### Crystals of space group Cm: bulk modulus, transverse speed of sound, mean nearest-neighbour distance and Poisson's ratio

I calculated the bulk modulus, transverse speed of sound, mean nearest-neighbour distance and Poisson's ratio of 10 crystals of space group Cm with SevenNet-0 in SevenNet, and the table below lists the results.

```
crystal,bulk modulus (GPa),transverse speed of sound (km/s),mean nearest-neighbour distance (Å),Poisson's ratio
Ti4SN4O,42.3,2.6,1.93,0.301
NbSb3O10,97.8,2.3,1.98,0.377
Al3Co2Ag,136.2,2.7,2.46,0.349
HfTiN2,286.1,3.4,2.17,0.329
Al3InBP5,88.8,3.3,2.25,0.333
Ag2HgSiTe2SeO,26.3,1.1,2.24,0.373
NbW2CN2,330.9,3.0,2.18,0.339
YAlInN3,130.7,3.1,2.04,0.334
AlIn5P6,59.4,2.6,2.51,0.289
Hg2SeS,44.5,1.2,2.64,0.390
```

The transverse speed of sound and the mean nearest-neighbour distance appear unrelated here. In this set the mean nearest-neighbour distance is smallest for Ti4SN4O (1.93 Å) and largest for Hg2SeS (2.64 Å).